For 7 crystals of three elements, the table reports refractive index at 193 nm, extinction coefficient at 193 nm and reflectance at 589 nm as obtained from calculations with r2SCAN (shifted to the r2SCAN0 gap). These calculations were carried out in VASP. Unlike the other columns, the mean atomic mass comes from the formula alone.

```
crystal       structure  refractive index at 193 nm  extinction coefficient at 193 nm  reflectance at 589 nm (%)  mean atomic mass (u)
MgSiAs2           I-42d                        2.50                              2.60                         24                    51
CdSnP2            P-4m2                        2.14                              2.54                         29                    73
AlAgSe2           I-42d                        2.69                              1.32                         16                    73
Ti3Bi4O12        I4/mmm                        3.54                              1.27                         17                    62
SrSnO3           I4/mcm                        2.06                              0.25                          9                    51
Ca4H3F5           P-43m                        1.73                              0.00                          4                    22
CaHF       half-Heusler                        1.80                              0.00                          5                    20
```

The data show a tendency for the mean atomic mass and the refractive index at 193 nm to move together. A crystal with a higher mean atomic mass mostly has a higher refractive index at 193 nm. The trend does not hold for CdSnP2 relative to Ti3Bi4O12. The mean atomic mass is higher for CdSnP2 (73 u) than for Ti3Bi4O12 (62 u). The refractive index at 193 nm of CdSnP2 (2.14) is nonetheless lower than that of Ti3Bi4O12 (3.54).